The table below collects the minimum direct gaps for 7 crystals of space group P4_32_12, computed with HSE06 in VASP 6.6.1. These calculations start from structures relaxed earlier with another method, namely PBEsol. Keep in mind that the mean atomic mass is not an output of the calculations, because the formula fixes it.

| crystal | minimum direct gap (eV) | mean atomic mass (u) |
|---|---|---|
| SiO2 | 7.4 | 20.03 |
| GeO2 | 5.1 | 34.88 |
| TeO2 | 4.3 | 53.20 |
| Ba3Sn2 | 1.0 | 129.88 |
| Ba3Ge2 | 0.9 | 111.45 |
| Ba3Si2 | 0.9 | 93.63 |
| Ba3Pb2 | 0.9 | 165.28 |

Most of the time, the crystal with the larger minimum direct gap is the one with the lower mean atomic mass. Not every pair fits. With 1.0 eV, Ba3Sn2 has a larger minimum direct gap than Ba3Si2 (0.9 eV), and still its mean atomic mass of 129.88 u is higher than that of Ba3Si2, 93.63 u. The 3 crystals that contain oxygen have a mean minimum direct gap of 5.6 eV, and the rest a mean of 0.9 eV.